For this exercise, 11 point defects in crystals that contain hydrogen were calculated with r2SCAN in VASP, and the table gives their change in volume per atom and maximum gap near the Fermi level.

```
crystal        crystal structure                      defect  change in volume (%)  max. gap near the Fermi level (eV)
CsPH2O4                     P2_1                      25% Sn                   8.1                                3.94
CaHClO                    P6_3mc                     12.5% P                   7.1                                3.21
MnH4Cl2O2                   C2/m  Br-doped, cell of 36 atoms                   1.9                                3.03
KMgH3           cubic perovskite  Ba-doped, cell of 40 atoms                   3.4                                3.03
Na2PtH6                    Fm-3m  Pb-doped, cell of 36 atoms                   2.5                                2.80
KPTeH2O3                      Cm  As-doped, cell of 32 atoms                   1.3                                2.47
LiH2N                        I-4                     12.5% C                   2.4                                2.42
Li3AlH6                      R-3  Ge-doped, cell of 40 atoms                   2.6                                2.15
Na2LiAlH6                  Fm-3m  Ag-doped, cell of 40 atoms                   3.5                                1.78
Ba3SrH6Se12N2                P-6   P-doped, cell of 24 atoms                  -0.1                                0.38
BaScGeH                    P-6m2  Sr-doped, cell of 32 atoms                  -1.1                                0.20
```

Of the crystals in the table, CsPH2O4 with 25% Sn has the largest maximum gap near the Fermi level, 3.94 eV, and Sr-doped BaScGeH the smallest, 0.20 eV. As a rule, the change in volume per atom and the maximum gap near the Fermi level rise together here, although the rule need not hold for every pair. A case that runs against it is Ag-doped Na2LiAlH6, whose change in volume per atom of 3.5 % exceeds the 1.9 % of Br-doped MnH4Cl2O2, while its maximum gap near the Fermi level of 1.78 eV is smaller than the value for Br-doped MnH4Cl2O2, 3.03 eV. Splitting the table helps: the 4 crystals that contain oxygen average 3.16 eV in maximum gap near the Fermi level, while the others average 1.82 eV.